# Densities of states near the Fermi level of crystals that contain selenium, as calculated

For 9 crystals that contain selenium we calculated the densities of states near the Fermi level with PBEsol+D3 in GPAW, and the table collects the results. Before any of this, the structures had already been relaxed with PBEsol. Unlike the other columns, the mean atomic mass is fixed by the formula alone.

```
crystal              DOS within 0.2 eV of the Fermi level (states/eV per atom)  mean atomic mass (u)
GaAgSeO (Pm)                                                              0.18                    68
GaAgSeS (Pm)                                                              0.35                    72
InAgSe2 (R-3m)                                                            0.36                    95
GaAgTeSe (Pm)                                                             0.38                    96
SbAsTe2Se (Imm2)                                                          0.60                   106
GaAuTeSe (P4mm)                                                           0.36                   118
InAuTeSe (P4mm)                                                           0.42                   130
BiSbTe2Se (Imm2)                                                          0.65                   133
CdHg3Te3Se (P4/mmm)                                                       0.51                   147
```

The density of states near the Fermi level is highest for BiSbTe2Se (0.65 states/eV per atom) and lowest for GaAgSeO (0.18 states/eV per atom). As a rough pattern, crystals with a higher density of states near the Fermi level also tend to have a higher mean atomic mass, though not every pair follows it.

Not every pair fits. For SbAsTe2Se the density of states near the Fermi level is 0.60 states/eV per atom and for InAuTeSe it is 0.42 states/eV per atom, so SbAsTe2Se is ahead there. Its mean atomic mass, however, is lower: 106 u for SbAsTe2Se, 130 u for InAuTeSe. Group the crystals into those that contain gallium, 4 of them, and the others. The mean density of states near the Fermi level is 0.32 states/eV per atom for the first group and 0.51 states/eV per atom for the second.